All values below are calculated results, not measurements: ionisation energy and band gap of 13 films with (11-20) faces, obtained with PBEsol using the unnamed code.

```
crystal            crystal structure             film  ionisation energy (eV)  band gap (eV)
YScInN3(11-20)                  P3m1           10.0 Å                   3.722            1.0
Sr2Au2AsP(11-20)               P-6m2            8.8 Å                   3.733            0.4
CaCu2S2(11-20)                 P-3m1            7.7 Å                   3.983            1.3
CuScO2(11-20)                   R-3m            6.4 Å                   4.352            2.3
MgZn2N2(11-20)                 P-3m1            6.6 Å                   4.466            0.7
GeSnTe2(11-20)                   R3m           10.7 Å                   4.600            0.4
Si3Ge(11-20)                     R3m  5.8 Å, H-capped                   4.750            1.4
ZnSnSbAs(11-20)                  R3m            4.3 Å                   4.890            0.6
AlGaIn3Sb5(11-20)                R3m            4.5 Å                   4.892            1.1
B2PN(11-20)                     P3m1            7.2 Å                   4.923            0.9
SiGeSn(11-20)                   P3m1  4.2 Å, H-capped                   4.944            1.8
Ga3In2As5(11-20)                 R3m            6.2 Å                   4.989            0.3
In4As2PN(11-20)                  R3m            6.1 Å                   5.015            0.5
```

There is no discernible trend of band gap with ionisation energy among these entries. The ionisation energy of In4As2PN(11-20) is the highest in the set (5.015 eV), and that of YScInN3(11-20) is the lowest (3.722 eV). The ionisation energy of B2PN(11-20) (4.923 eV) is close to that of SiGeSn(11-20) (4.944 eV). Their band gap values, 0.9 eV and 1.8 eV, are not.